Calculated volume per atom and band gap of crystals that contain magnesium

We calculate the volume per atom and band gap of 12 crystals that contain magnesium with LDA, using VASP 6.6.1, and collect the results in the table below. These calculations do not show whether all of these crystals can be made, and some of them exist only on paper.

| crystal | structure | volume per atom (Å³) | band gap (eV) |
|---|---|---|---|
| MgTiPt2 | P4/mmm | 14.88 | 0.0 |
| Mg2Co3Ni3C2 | P-4m2 | 10.25 | 0.0 |
| MgCdTe2 | P3m1 | 32.82 | 1.3 |
| Mg5CdTe3S3 | P3m1 | 26.95 | 0.7 |
| MgSc2S4 | spinel | 20.62 | 1.3 |
| Y3Mg2Tl | P-3m1 | 25.25 | 0.0 |
| Mg5Au | R32 | 19.08 | 0.0 |
| MgAg2 | cubic Laves | 18.14 | 0.0 |
| MgSe | P6_3mc | 25.41 | 2.6 |
| MgTi | WC type | 17.83 | 0.0 |
| Mg3GaN | Pm-3m | 14.89 | 0.0 |
| Mg2SnPCl3 | P4/mmm | 21.97 | 0.0 |

The volume per atom is largest for MgCdTe2, at 32.82 Å³, and smallest for Mg2Co3Ni3C2, at 10.25 Å³. Sorting by volume per atom, we find that the band gap mostly rises along with it.

A comparison of Y3Mg2Tl and MgSc2S4 runs against this tendency. Y3Mg2Tl has the larger volume per atom of the two (25.25 Å³ against 20.62 Å³), while its band gap (0.0 eV) is smaller than that of MgSc2S4 (1.3 eV). Y3Mg2Tl and MgSe have nearly the same volume per atom (25.25 Å³ and 25.41 Å³), but clearly different values of the band gap (0.0 eV and 2.6 eV).